Calculated values: formation energy and minimum direct gap of crystals that contain zinc

For 15 crystals that contain zinc I calculated formation energy and minimum direct gap with PBE. The runs were done in Quantum ESPRESSO 7.5, and the results are in the table. The average atomic mass column is taken from the chemical formula, not computed.

| crystal | formation energy (eV/atom) | mean atomic mass (u) | minimum direct gap (eV) |
|---|---|---|---|
| Zn3Cd4Te6Se (R3m) | −0.459 | 106.5 | 0.44 |
| ZnCdRh4O8 (F-43m) | −0.849 | 51.2 | 0.74 |
| Zn2Ga2O5 (P6_3/mmc) | −1.598 | 38.9 | 1.05 |
| MgZn4O5 (Cm) | −1.653 | 36.6 | 1.09 |
| Zn4AlInO7 (P6_3/mmc) | −1.738 | 39.6 | 1.23 |
| MgZnSnO4 (Pmma) | −1.861 | 38.9 | 1.41 |
| Ca2MgZn2O5 (R3m) | −2.122 | 31.5 | 1.49 |
| MgZn2CdS4 (Pm) | −0.914 | 49.5 | 1.90 |
| Zn2BrN (Pnma) | −0.423 | 56.2 | 1.98 |
| BaSr7Zn4S12 (Pm) | −1.677 | 58.2 | 2.37 |
| TiZn2GeO6 (R3) | −1.928 | 34.7 | 2.76 |
| SrLaNbZnO6 (F-43m) | −2.658 | 48.1 | 2.81 |
| ScZn2Al3O8 (Cm) | −2.576 | 27.5 | 2.82 |
| LiZnF3 (Cmcm) | −2.492 | 25.9 | 4.51 |
| HfZnF6 (Fm-3m) | −3.261 | 44.7 | 6.64 |

Minimum direct gap ranges from 0.44 eV for Zn3Cd4Te6Se to 6.64 eV for HfZnF6. Formation energy and minimum direct gap run against each other here: a higher formation energy mostly comes with a smaller minimum direct gap. Zn2BrN and MgZn4O5 do not fit the tendency. The formation energy of Zn2BrN is higher (−0.423 eV/atom against −1.653 eV/atom), while its minimum direct gap is larger (1.98 eV against 1.09 eV).